The table lists the ionisation energy and maximum atomic spin moment of 6 single layers, as calculated with HSE03 in VASP 6.6.1. Prior to these calculations, the structures were relaxed with PBE.

```
crystal     ionisation energy (eV)  max. spin moment of an atom (μB)
CrCl3                         8.50                              2.98
CrCoS2Br2                     6.63                              3.06
Cr3CoS4Br4                    6.77                              3.11
CrSBr                         6.87                              3.12
FeCl3                         8.56                              4.09
ScFeCl6                       8.75                              4.10
```

- The highest ionisation energy in the table is found for ScFeCl6 (8.75 eV), the lowest for CrCoS2Br2 (6.63 eV).
- In general, the ionisation energy is higher where the maximum atomic spin moment is larger.
- An exception is found for Cr3CoS4Br4 and CrCl3: the maximum atomic spin moment of Cr3CoS4Br4 is larger (3.11 μB against 2.98 μB), yet its ionisation energy is lower (6.77 eV against 8.50 eV).
- Among the listed crystals, 3 contain sulfur. Their mean ionisation energy is 6.76 eV, against 8.60 eV for the others.